Calculations with PBE+D3 in SIESTA 5.4.2 supply the distance to the site's neighbours and change in volume per atom of 6 point defects in crystals that contain indium, which the following table sets side by side.

```
crystal    crystal structure                                          defect  mean distance to neighbours (Å)  change in volume (%)
In2SbAs                 P3m1                                          25% Zn                           2.6091                 -6.75
GaIn3N4                 P3m1                                         6.25% C                           2.1740                  0.31
In5SbAs4               I-4m2                                          10% Sn                           2.7186                  1.51
AlGaIn2P4                R3m                                        6.25% Te                           2.7886                  2.62
GaInSe2                P-6m2                      Cd-doped, cell of 32 atoms                           2.6265                  0.01
GaIn3Se4                P3m1  25% Sb, −2% biaxial strain in the (0001) plane                           2.9294                  3.47
```

GaIn3Se4 with 25% Sb has the largest change in volume per atom in the table, 3.47 %, while In2SbAs with 25% Zn has the smallest, -6.75 %. Crystals with a larger distance to the site's neighbours mostly have a larger change in volume per atom as well. With a distance to the site's neighbours of 2.6091 Å, In2SbAs with 25% Zn outranks GaIn3N4 with 6.25% C at 2.1740 Å. Its change in volume per atom, however, comes out smaller: -6.75 % for In2SbAs with 25% Zn against 0.31 % for GaIn3N4 with 6.25% C. In2SbAs with 25% Zn and Cd-doped GaInSe2 have nearly the same distance to the site's neighbours, 2.6091 Å and 2.6265 Å, but clearly different changes in volume per atom, -6.75 % and 0.01 %.